Below you find the density of states near the Fermi level and mean nearest-neighbour distance of 11 crystals of space group Immm. None of these values were measured. They were calculated with PBE in VASP. The mean atomic mass is not a calculated result. It follows directly from the chemical formula.

| crystal | DOS within 0.2 eV of the Fermi level (states/eV per atom) | mean nearest-neighbour distance (Å) | mean atomic mass (u) |
|---|---|---|---|
| Cr3B4 | 0.67 | 1.93 | 28.46 |
| Ni2RuSi6 | 0.24 | 2.37 | 43.00 |
| Ru2MoSi6 | 0.26 | 2.49 | 51.84 |
| Al6Co2Pt | 0.60 | 2.46 | 52.76 |
| Sr2PbO3 | 0.15 | 2.33 | 71.74 |
| Ir2MoB4 | 0.26 | 2.02 | 74.80 |
| Ta3Mo2C5 | 0.46 | 2.21 | 79.48 |
| W2MoN3 | 0.61 | 2.14 | 84.28 |
| ZrHf4N5 | 0.30 | 2.26 | 87.52 |
| Hf2SnSe6 | 0.43 | 2.80 | 105.50 |
| InAgBi2 | 0.48 | 3.02 | 160.16 |

The density of states near the Fermi level and the mean nearest-neighbour distance do not follow each other in any clear way. Knowing one does not tell you the other in this table. Let us start with the density of states near the Fermi level. Cr3B4 has the highest density of states near the Fermi level in the table, at 0.67 states/eV per atom. Sr2PbO3 has the lowest, at 0.15 states/eV per atom.